Lattice parameter b, lattice parameter c, density of states near the Fermi level and mean nearest-neighbour distance of crystals of space group Amm2 that contain hydrogen

Calculated values of the lattice parameter b, lattice parameter c, density of states near the Fermi level and mean nearest-neighbour distance follow for 6 crystals of space group Amm2 that contain hydrogen. The method is LDA, and the program is the unnamed code.

| crystal | b (Å) | c (Å) | DOS within 0.2 eV of the Fermi level (states/eV per atom) | mean nearest-neighbour distance (Å) |
|---|---|---|---|---|
| ScV2CoH6 | 3.12 | 10.387 | 0.50 | 1.6881 |
| V2InCoH6 | 3.17 | 10.357 | 0.45 | 1.6949 |
| ErV2CoH6 | 3.27 | 10.207 | 1.41 | 1.7024 |
| YV2CoH6 | 3.31 | 10.422 | 0.50 | 1.7095 |
| YFe2CoH6 | 3.36 | 9.659 | 0.64 | 1.6723 |
| YTi2CoH6 | 3.56 | 10.775 | 0.47 | 1.7862 |

In the table, YTi2CoH6 has the largest mean nearest-neighbour distance, at 1.7862 Å, and YFe2CoH6 has the smallest mean nearest-neighbour distance, at 1.6723 Å. Crystals with a larger mean nearest-neighbour distance mostly have a larger lattice parameter c as well. Compare ErV2CoH6 with ScV2CoH6: the mean nearest-neighbour distance is 1.7024 Å and 1.6881 Å, so ErV2CoH6 has the larger mean nearest-neighbour distance. The lattice parameter c of ErV2CoH6 (10.207 Å) is nevertheless smaller than that of ScV2CoH6 (10.387 Å).

These results do not establish that each crystal can be made. Some of the structures exist only on paper.